### Calculated outward shift of the neighbours, density of states near the Fermi level and defect formation energy for a set of point defects in crystals that contain rhenium

The table lists outward shift of the neighbours, density of states near the Fermi level and defect formation energy for 10 point defects in crystals that contain rhenium, calculated at the PBEsol level with the unnamed code.

| crystal | crystal structure | defect | mean outward shift of neighbours (Å) | DOS within 0.4 eV of the Fermi level (states/eV per atom) | defect formation energy (eV) |
|---|---|---|---|---|---|
| ReMoTe2S2 | Imm2 | S-on-Mo antisite, cell of 24 atoms | -0.3 | 0.401 | 3.1 |
| Re | hcp | Re vacancy, cell of 47 atoms | 0.0 | 0.872 | 3.7 |
| Re3MoO12 | P4/mmm | O vacancy (site 4 of 4), cell of 31 atoms | 0.1 | 0.269 | 3.8 |
| ZrReSi | P-62m | Re vacancy, cell of 26 atoms | 0.0 | 0.377 | 2.4 |
| Nb3ReSe8 | – | Se vacancy (site 3 of 4), sheet, cell of 35 atoms | 0.2 | 0.402 | 2.5 |
| Re3SnTe4S4 | R3m | Sn-on-Te antisite (next to 2 Re and 1 Sn), cell of 24 atoms | 0.0 | 0.414 | 0.8 |
| HfRe2 | P6_3/mmc | Re-on-Hf antisite, cell of 36 atoms | 0.0 | 0.855 | 1.4 |
| HfReSi | P-62m | Hf vacancy, cell of 26 atoms | -0.1 | 0.519 | 5.4 |
| Re3MoTe4S4 | R3m | S-on-Re antisite, cell of 48 atoms | -0.2 | 0.307 | 2.8 |
| MgHfFe2Re2 | Pm | Fe vacancy (site 1 of 3), cell of 35 atoms | 0.0 | 0.910 | 2.4 |

The Fe vacancy in MgHfFe2Re2 has the highest density of states near the Fermi level (0.910 states/eV per atom), the O vacancy in Re3MoO12 the lowest (0.269 states/eV per atom). The density of states near the Fermi level appears unrelated to the defect formation energy within this set.

Energies are given for neutral defects, referenced to the pure elements for exchanged atoms.